Table: minimum direct gaps of crystals of space group I4/mmm

The table lists minimum direct gaps for 9 crystals of space group I4/mmm, calculated with HSE06 in VASP 6.6.1. Before these runs, all structures were relaxed using PBEsol. The mean atomic mass is not a calculated result. It follows from the formula.

```
crystal      mean atomic mass (u)  minimum direct gap (eV)
Cs2SnBr4Cl2                    86                      2.6
Sr2HfO4                        60                      5.4
Ba3In2O6                       67                      2.9
Ag2SnBr4Cl2                    81                      2.4
Li3AsO4                        20                      3.7
Sr3Hf2O7                       61                      5.5
Li3PO4                         14                      5.1
Li3SbO4                        26                      3.9
Li2P2C                         18                      1.5
```

Of all entries, Sr3Hf2O7 has the largest minimum direct gap at 5.5 eV, while Li2P2C has the smallest at 1.5 eV. Across these entries the mean atomic mass and the minimum direct gap vary without a clear pattern between them. Replacing one element by the next one down its group moves the minimum direct gap up at some steps and down at others: Li3PO4 5.1 eV, Li3AsO4 3.7 eV, Li3SbO4 3.9 eV. The mean minimum direct gap is 4.4 eV among the 6 crystals that contain oxygen and 2.2 eV among the rest.